Here we look at 6 crystals of space group P4mm that contain gold. For each one, the table gives the bulk modulus, shear modulus and lattice parameter a as calculated with PET-MAD-S 1.6 using UPET 0.3.1.

```json
[
  {"crystal": "Au3PtIr2", "bulk modulus (GPa)": 175.49, "shear modulus (GPa)": 47.56, "a (Å)": 2.81},
  {"crystal": "AgAu3PtIr", "bulk modulus (GPa)": 145.74, "shear modulus (GPa)": 32.81, "a (Å)": 2.82},
  {"crystal": "Ag3Au2Pd3", "bulk modulus (GPa)": 121.40, "shear modulus (GPa)": 36.26, "a (Å)": 4.05},
  {"crystal": "Cu3Ag3Au2", "bulk modulus (GPa)": 109.82, "shear modulus (GPa)": 38.08, "a (Å)": 3.99},
  {"crystal": "CuAu2Sn", "bulk modulus (GPa)": 96.91, "shear modulus (GPa)": 15.55, "a (Å)": 3.60},
  {"crystal": "Zn3Ag3Au2", "bulk modulus (GPa)": 93.67, "shear modulus (GPa)": 24.46, "a (Å)": 4.08}
]
```

As a general pattern, the lattice parameter a tends to be smaller where the bulk modulus is higher. Some crystals may not follow it. Looking closely, Ag3Au2Pd3 and CuAu2Sn do not fit the pattern. The bulk modulus is 121.40 GPa for Ag3Au2Pd3 and 96.91 GPa for CuAu2Sn, while the lattice parameter a is 4.05 Å for Ag3Au2Pd3 and 3.60 Å for CuAu2Sn, so the lattice parameter a of Ag3Au2Pd3 is larger. A quick scan shows that the lattice parameter a ranges from 2.81 Å for Au3PtIr2 up to 4.08 Å for Zn3Ag3Au2.